Results for crystals that contain scandium: minimum direct gaps

Calculations with r2SCANh, run in the unnamed code, provide the minimum direct gaps of the 7 crystals that contain scandium below. The geometries rest on a prior relaxation with PBEsol, a different method from the one used for the values. The formula of each crystal fixes its mean atomic mass, so this column is not a calculated result.

| crystal | minimum direct gap (eV) | mean atomic mass (u) |
|---|---|---|
| ScGaO3 (R-3c) | 4.7 | 33 |
| Sc2InBN4 (Cm) | 1.8 | 34 |
| Sc4InN5 (C2/m) | 2.3 | 36 |
| ScInO3 (R-3c) | 3.3 | 42 |
| ScGaO3 (R3c) | 5.6 | 33 |
| ScPtSb (half-Heusler) | 1.6 | 121 |
| ScBiO3 (R-3c) | 3.0 | 60 |

ScGaO3 (R3c) shows the largest minimum direct gap in the table, at 5.6 eV, while ScPtSb shows the smallest minimum direct gap, at 1.6 eV. The table shows a tendency for the minimum direct gap to be smaller when the mean atomic mass is higher. ScInO3 runs against this trend. Its mean atomic mass is higher than that of Sc2InBN4 (42 u against 34 u), yet its minimum direct gap is larger (3.3 eV against 1.8 eV).